Debye temperature and elastic constant C11 for a set of crystals that contain indium

Below are the Debye temperature and elastic constant C11 of 9 crystals that contain indium. All values were calculated with SevenNet-0, using SevenNet.

```
crystal           structure  elastic Debye temperature (K)  C11 (GPa)
In2SbAs               P-4m2                         163.31      57.44
InAg2Au                P3m1                         112.88      71.99
In2SbP               P4/mmm                         231.57      95.73
MgIn2N2F2             F-43m                         297.52      99.44
Ta7In                 Im-3m                         132.27     202.18
Y2AlInO6                 R3                         477.72     264.97
AlInO3     cubic perovskite                         514.38     268.36
AlGaIn2O6                R3                         495.78     293.88
Sc3InN4              P4/mmm                         642.86     348.35
```

The Debye temperature ranges from 112.88 K for InAg2Au to 642.86 K for Sc3InN4. In most cases, a crystal whose Debye temperature is higher also has a higher elastic constant C11. Compare In2SbP with Ta7In: the Debye temperature is 231.57 K and 132.27 K, so In2SbP has the higher Debye temperature. The elastic constant C11 of In2SbP (95.73 GPa) is nevertheless lower than that of Ta7In (202.18 GPa).